**Calculated densities of states near the Fermi level of crystals that contain titanium**

Calculations with revPBE in Quantum ESPRESSO provided the densities of states near the Fermi level of 11 crystals that contain titanium, which are presented in the following table. The calculations were performed on structures that had been relaxed with PBE beforehand. The column for mean atomic mass is derived from the chemical formulae rather than from the calculations.

```
crystal     structure  mean atomic mass (u)  DOS within 0.2 eV of the Fermi level (states/eV per atom)
Ti2TaNbSi4       Pmmm                  60.2                                                      0.533
Ti3Sb           Pm-3n                  66.3                                                      1.707
Hf2Ti3CN4         R3m                  56.9                                                      0.354
TiNbSiGe           Cm                  60.4                                                      0.459
Ba2TiTaO6      P4/mmm                  59.9                                                      0.240
Ti2TaVSi4        Pmmm                  55.0                                                      0.543
TiAl4            Immm                  31.2                                                      0.672
TiBiO3            R3m                  61.0                                                      0.675
Ti2NbVSi4        Pmm2                  44.0                                                      0.623
Ba2TiNbO6      P4/mmm                  51.1                                                      0.219
TiFe2BiO6          R3                  46.5                                                      0.727
```

- Ti3Sb shows the highest density of states near the Fermi level in the set, 1.707 states/eV per atom, while the lowest density of states near the Fermi level, 0.219 states/eV per atom, is found for Ba2TiNbO6.
- The data do not indicate a systematic dependence of the mean atomic mass on the density of states near the Fermi level.
- For TiAl4 the density of states near the Fermi level is 0.672 states/eV per atom, for TiBiO3 it is 0.675 states/eV per atom, practically the same. Their mean atomic mass, however, is 31.2 u and 61.0 u respectively.